Crystals that contain oxygen: median optical transition energy, onset of strong absorption and extinction coefficient at 193 nm

The table lists the median optical transition energy, onset of strong absorption and extinction coefficient at 193 nm of 11 crystals that contain oxygen, calculated with r2SCAN (shifted to the HSE06 gap) in VASP 6.6.1. The mean atomic mass is not calculated but follows from the formula.

| crystal | structure | median optical transition energy (eV) | mean atomic mass (u) | onset of absorption above 10 per μm (eV) | extinction coefficient at 193 nm |
|---|---|---|---|---|---|
| Mn3MoO6 | R-3 | 2.315 | 36 | 1.440 | 0.832 |
| BaSrBi2O6 | Cm | 4.905 | 74 | 1.797 | 0.900 |
| BaSrSb2O6 | Cm | 7.218 | 56 | 2.684 | 0.487 |
| CaNbVO6 | Cm | 8.102 | 31 | 4.174 | 0.792 |
| TiNiO3 | R-3 | 8.214 | 31 | 4.326 | 1.067 |
| Ta2ZnO6 | P4_2/mnm | 8.647 | 58 | 4.938 | 1.403 |
| SrBi2O6 | P-31m | 8.693 | 67 | 3.489 | 0.582 |
| BaSrAs2O6 | Cm | 9.030 | 47 | 3.111 | 0.460 |
| SrCaZr2O6 | P4/mmm | 9.755 | 41 | 5.838 | 0.451 |
| LaAlO3 | R-3c | 10.685 | 43 | 6.219 | 0.269 |
| SrSiO3 | cubic perovskite | 13.704 | 33 | 8.342 | 0.088 |

The extinction coefficient at 193 nm is highest for Ta2ZnO6 and lowest for SrSiO3, at 1.403 and 0.088. As a rule, the median optical transition energy is lower where the extinction coefficient at 193 nm is higher. Ta2ZnO6 and Mn3MoO6 run against the tendency. Ta2ZnO6 has the higher extinction coefficient at 193 nm, 1.403 against 0.832, yet the higher median optical transition energy, 8.647 eV against 2.315 eV. TiNiO3 is also an exception: its extinction coefficient at 193 nm is higher than that of BaSrSb2O6 (1.067 against 0.487), yet its median optical transition energy, 8.214 eV, is higher than the 7.218 eV of BaSrSb2O6. Of the crystals, 6 contain strontium. Their mean extinction coefficient at 193 nm is 0.495, against 0.873 for the rest. The extinction coefficient at 193 nm rises at every step down the group: BaSrAs2O6 0.460, BaSrSb2O6 0.487, BaSrBi2O6 0.900.